Calculated volume per atom and minimum optical phonon frequency of crystals with the Heusler structure

For 10 crystals with the Heusler structure, the table gives volume per atom and minimum optical phonon frequency. The values come from r2SCAN calculations run in VASP 6.6.1.

| crystal | volume per atom (Å³) | min. optical phonon at Γ (cm⁻¹) |
|---|---|---|
| TiFe2Sn | 13.464 | 240 |
| CrCo2Ge | 11.501 | 226 |
| MgAlRh2 | 13.776 | 200 |
| TiCo2Hg | 13.617 | 195 |
| FeNi2Si | 11.036 | 163 |
| MgIr2Ge | 14.113 | 144 |
| NbPtRu2 | 15.168 | 98 |
| Mg2CdAg | 19.197 | 80 |
| CuAg2Sn | 17.480 | 73 |
| MnPt2Sb | 17.029 | 59 |

On the whole, volume per atom runs against minimum optical phonon frequency: where the minimum optical phonon frequency is higher, the volume per atom tends to be smaller. Compare TiFe2Sn with FeNi2Si. TiFe2Sn has the higher minimum optical phonon frequency, 240 cm⁻¹ against 163 cm⁻¹, and still its volume per atom of 13.464 Å³ is larger than the 11.036 Å³ of FeNi2Si. Another case runs against the tendency. The minimum optical phonon frequency of Mg2CdAg (80 cm⁻¹) is higher than that of MnPt2Sb (59 cm⁻¹), whereas the volume per atom of Mg2CdAg (19.197 Å³) is larger than the volume per atom of MnPt2Sb (17.029 Å³). Of all entries, Mg2CdAg has the largest volume per atom (19.197 Å³) and FeNi2Si the smallest (11.036 Å³).